The table lists mean nearest-neighbour distance, density and minimum direct gap for 11 crystals that contain selenium, calculated with PBE+D3(BJ) in SIESTA. Mean atomic mass follows directly from composition and needs no calculation.

<table>
<tr><th>crystal</th><th>mean nearest-neighbour distance (Å)</th><th>density (g/cm³)</th><th>minimum direct gap (eV)</th><th>mean atomic mass (u)</th></tr>
<tr><td>Na2SeO4 (Fddd)</td><td>1.89</td><td>3.16</td><td>2.95</td><td>27</td></tr>
<tr><td>Zn10TeSe8S (Cm)</td><td>2.43</td><td>5.27</td><td>1.11</td><td>72</td></tr>
<tr><td>Zn4CdSe5 (I-4m2)</td><td>2.49</td><td>5.25</td><td>1.18</td><td>77</td></tr>
<tr><td>MgCdSeS (P3m1)</td><td>2.51</td><td>3.99</td><td>1.84</td><td>62</td></tr>
<tr><td>Ga3InSe4 (P3m1)</td><td>2.53</td><td>5.17</td><td>0.48</td><td>80</td></tr>
<tr><td>GaInSeS (P-6m2)</td><td>2.53</td><td>4.83</td><td>0.54</td><td>74</td></tr>
<tr><td>Mg7PbTe2Se6 (Amm2)</td><td>2.63</td><td>3.87</td><td>2.18</td><td>69</td></tr>
<tr><td>Cd2TeSe (P3m1)</td><td>2.68</td><td>5.74</td><td>0.34</td><td>108</td></tr>
<tr><td>CsSb2Se4 (P-1)</td><td>2.76</td><td>5.39</td><td>1.16</td><td>99</td></tr>
<tr><td>ZnBi2Se4 (R-3m)</td><td>2.80</td><td>7.37</td><td>0.23</td><td>114</td></tr>
<tr><td>Na2Sb2TeSe3 (Pm)</td><td>2.92</td><td>5.07</td><td>0.98</td><td>82</td></tr>
</table>

At the top of the minimum direct gap range is Na2SeO4 with 2.95 eV. At the bottom is ZnBi2Se4 with 0.23 eV. Mean atomic mass and minimum direct gap tend to move in opposite directions: where mean atomic mass is higher, minimum direct gap is usually smaller. An exception: CsSb2Se4 has a higher mean atomic mass than GaInSeS (99 u, 74 u), while its minimum direct gap of 1.16 eV is larger than the 0.54 eV of GaInSeS.